We calculated the Young's modulus and elastic constant C33 of 9 crystals that contain nitrogen with PBE, using the unnamed code, and the results are listed below.

| crystal | Young's modulus (GPa) | C33 (GPa) |
|---|---|---|
| Ta2N (P-31m) | 382.99 | 472.1 |
| Nb2WCN2 (P3m1) | 540.97 | 775.2 |
| SiGe3Sn2N8 (R-3m) | 311.58 | 446.0 |
| TaNbN2 (P-6m2) | 508.11 | 626.3 |
| MoN (WC type) | 438.94 | 726.2 |
| CrN (WC type) | 569.54 | 934.3 |
| Sc2VN3 (P-3m1) | 411.93 | 477.2 |
| Sc2Al3InN6 (P3m1) | 166.44 | 237.2 |
| MgSiN2 (P3m1) | 206.55 | 309.1 |

Crystals with a higher Young's modulus tend to have a higher elastic constant C33 as well, though not in every case. An example that breaks the pattern: TaNbN2 (Young's modulus 508.11 GPa, elastic constant C33 626.3 GPa) and MoN (Young's modulus 438.94 GPa, elastic constant C33 726.2 GPa). Although the Young's modulus of TaNbN2 is higher, its elastic constant C33 is lower. The highest elastic constant C33 in the table belongs to CrN (934.3 GPa). The lowest elastic constant C33 belongs to Sc2Al3InN6 (237.2 GPa).